Results for crystals of space group P4_2/mnm: net spin moment per atom, band gap, formation energy and mean nearest-neighbour distance

For 7 crystals of space group P4_2/mnm, the net spin moment per atom, band gap, formation energy and mean nearest-neighbour distance given here were obtained from calculations with PBEsol, performed in the unnamed code.

```
crystal  net moment per atom (μB)  band gap (eV)  formation energy (eV/atom)  mean nearest-neighbour distance (Å)
MnF2                          0.0           2.04                      -2.247                                2.080
NiF2                          0.0           1.10                      -1.640                                1.983
Fe2SeO6                       0.3           0.00                      -1.046                                1.868
CoF2                          0.0           0.20                      -1.621                                1.989
FeF2                          0.0           0.22                      -1.818                                1.969
Fe2TeO6                       0.3           0.00                      -1.196                                1.896
VO2                           0.3           0.00                      -2.436                                1.905
```

A larger mean nearest-neighbour distance is, for the most part, accompanied by a smaller net spin moment per atom. The largest mean nearest-neighbour distance in the table belongs to MnF2, with 2.080 Å. The smallest mean nearest-neighbour distance is that of Fe2SeO6, with 1.868 Å.